### Computed band gap and mean nearest-neighbour distance for films with (010) faces

The table collects the calculated band gap and mean nearest-neighbour distance of 17 films with (010) faces, obtained with r2SCAN+D3(BJ)-ATM as implemented in the unnamed plane-wave code.

| crystal | crystal structure | film | band gap (eV) | mean nearest-neighbour distance (Å) |
|---|---|---|---|---|
| SiGeO4(010) | P2_1/c | 4.4 Å | 3.98 | 1.7311 |
| YNbO4(010) | C2/c | 10.9 Å | 3.95 | 1.9279 |
| Na5LiC6(010) | Imm2 | 6.1 Å | 3.90 | 1.8612 |
| NbGaO4(010) | P2/c | 16.7 Å | 3.36 | 1.8942 |
| TaNbO5(010) | P2_1/m | 3.8 Å | 3.24 | 1.8437 |
| SrCa4O5(010) | C2/m | 3.4 Å | 2.68 | 2.1626 |
| NbVO5(010) | Cm | 7.4 Å | 2.34 | 1.7266 |
| Mg3Cd2O5(010) | Immm | 4.4 Å | 2.19 | 2.1408 |
| Ga2O3(010) | Pbcn | 10.0 Å | 1.62 | 1.9052 |
| SrCaZn4P4(010) | C2/m | 8.0 Å | 1.60 | 2.4796 |
| YScInN3(010) | Imm2 | 7.1 Å | 1.59 | 2.2849 |
| Ta2O5(010) | Cmmm | 19.5 Å | 1.42 | 1.9271 |
| Y2ScInN4(010) | C2/m | 6.7 Å | 1.17 | 2.1417 |
| ScIn2Cu3O6(010) | C2/m | 9.8 Å | 0.86 | 1.8888 |
| Nb2AsP(010) | Imm2 | 5.1 Å | 0.00 | 2.5085 |
| RuPSe(010) | P2_1/c | 8.9 Å | 0.00 | 2.3183 |
| Al2Cu(010) | Cmcm | 11.7 Å | 0.00 | 2.6175 |

A similar band gap does not imply a similar mean nearest-neighbour distance, as shown by Ga2O3(010) (1.62 eV, 1.9052 Å) and SrCaZn4P4(010) (1.60 eV, 2.4796 Å). In most cases, the mean nearest-neighbour distance is smaller where the band gap is larger. An exception to this tendency is provided by SrCa4O5(010) and ScIn2Cu3O6(010): SrCa4O5(010) has the larger band gap of the two (2.68 eV against 0.86 eV), yet its mean nearest-neighbour distance (2.1626 Å) is larger than that of ScIn2Cu3O6(010) (1.8888 Å). A mean band gap of 0.53 eV is obtained for the 3 crystals that contain phosphorus, and one of 2.31 eV for the rest.